Band gaps computed for a set of crystals of space group I-4 that contain tellurium

We ran HSE06@PBE calculations in GPAW on 7 crystals of space group I-4 that contain tellurium and collected their band gaps in the table below. Before these calculations, all structures had been relaxed with r2SCAN. Unlike the other columns, the mean atomic mass is simply worked out from the formula.

| crystal | band gap (eV) | mean atomic mass (u) |
|---|---|---|
| Ba2WTeO8 | 5.0 | 59.5 |
| ZnGa2Te4 | 1.8 | 102.2 |
| In2HgTe4 | 1.2 | 134.4 |
| Al2CdTe4 | 2.4 | 96.7 |
| Be4HgTe5 | 2.5 | 87.5 |
| AlInCdTe4 | 2.0 | 109.2 |
| In2CdTe4 | 1.5 | 121.8 |

No crystal in the table has a band gap above that of Ba2WTeO8 (5.0 eV) or below that of In2HgTe4 (1.2 eV). Where the mean atomic mass is higher, the band gap is usually smaller. An exception to watch for is AlInCdTe4. Its mean atomic mass of 109.2 u is above the 102.2 u of ZnGa2Te4, and still its band gap (2.0 eV) is larger than that of ZnGa2Te4 (1.8 eV). Split the table in two: the 3 crystals that contain indium average 1.6 eV in band gap, and the rest average 2.9 eV.